## Crystals that contain boron: calculated formation energy, mean nearest-neighbour distance and density

Listed are 8 crystals that contain boron with their formation energy, mean nearest-neighbour distance and density, as calculated by BEEF-vdW in VASP. The column of mean atomic mass is derived from the chemical formula alone.

```
crystal         formation energy (eV/atom)  mean nearest-neighbour distance (Å)  mean atomic mass (u)  density (g/cm³)
BS (wurtzite)                        0.513                                1.910                    21              3.0
BS (NiAs type)                       0.951                                2.220                    21              3.3
Zr2AlB6 (R-3m)                      −0.636                                2.011                    30              5.2
Ni5Pd3B4 (Cm)                       −0.133                                2.078                    55              8.4
InBAsP (R3m)                         0.022                                2.171                    58              5.0
BSbAsP (R3m)                         0.015                                2.157                    60              5.1
NiPd7B4 (Cm)                        −0.185                                2.085                    71              9.2
InBSb2 (P3m1)                        0.464                                2.473                    92              5.7
```

The highest formation energy in the table is found for BS (NiAs type) (0.951 eV/atom), the lowest for Zr2AlB6 (−0.636 eV/atom). The density and the formation energy tend to move in opposite directions, a higher density usually being accompanied by a lower formation energy. An exception is seen for Ni5Pd3B4 and Zr2AlB6: Ni5Pd3B4 has the higher density of the two (8.4 g/cm³ against 5.2 g/cm³), yet its formation energy is higher (−0.133 eV/atom against −0.636 eV/atom). For Zr2AlB6 (5.2 g/cm³) and BSbAsP (5.1 g/cm³), the density is nearly the same, whereas the formation energy is −0.636 eV/atom for the former and 0.015 eV/atom for the latter.